### Mean nearest-neighbour distance and work function of films with (001) faces that contain indium

Each row gives mean nearest-neighbour distance and work function for one of 6 films with (001) faces that contain indium. The numbers were calculated with PBE, using GPAW.

| crystal | crystal structure | film | mean nearest-neighbour distance (Å) | work function (eV) |
|---|---|---|---|---|
| MgZnIn(001) | – | 10 Å, In at the surface | 2.871 | 3.96 |
| MgIn2(001) | – | 12 Å, Mg at the surface | 3.100 | 3.35 |
| InAs(001) | rock salt | 8.6 Å | 2.831 | 4.69 |
| InP(001) | rock salt | 13.8 Å | 2.727 | 4.62 |
| In(001) | – | 13 Å, In at the surface | 3.264 | 3.80 |
| In5W2(001) | – | 13 Å, W at the surface | 2.791 | 4.41 |

Crystals with a larger mean nearest-neighbour distance mostly have a smaller work function. InAs(001) breaks the pattern when set beside InP(001). Its mean nearest-neighbour distance is larger (2.831 Å against 2.727 Å). Its work function, however, is larger (4.69 eV against 4.62 eV). The mean nearest-neighbour distance ranges from 2.727 Å for InP(001) to 3.264 Å for In(001).